Gap between filled and empty levels and maximum atomic spin moment across a set of point defects in crystals that contain oxygen

Using the unnamed code at the DD-RSH-CAM level, we computed the gap between filled and empty levels and maximum atomic spin moment of 6 point defects in crystals that contain oxygen. The table collects these results. We did not relax the structures again, since they had already been relaxed with PBEsol.

| crystal | crystal structure | defect | gap between filled and empty levels (eV) | max. spin moment of an atom (μB) |
|---|---|---|---|---|
| KNbO3 | P4mm | Hf-doped, cell of 30 atoms | 0.000 | 0.2 |
| SiO2 | C2 | 5% Sb | 5.716 | 0.2 |
| Ba2LaNbO6 | I4/m | La vacancy, cell of 39 atoms | 2.001 | 0.7 |
| ZrO2 | P2_1/c | Rh-doped, cell of 24 atoms | 3.518 | 0.7 |
| BaNiO3 | P6_3mc | Cu-doped, cell of 30 atoms | 0.000 | 1.3 |
| NiO | R-3m | Mn-doped, cell of 28 atoms | 3.512 | 4.4 |

We looked for a link between the gap between filled and empty levels and the maximum atomic spin moment in this table and found none that is clear. Rh-doped ZrO2 (3.518 eV) and Mn-doped NiO (3.512 eV) are close in gap between filled and empty levels, yet they stand well apart in maximum atomic spin moment, at 0.7 μB and 4.4 μB.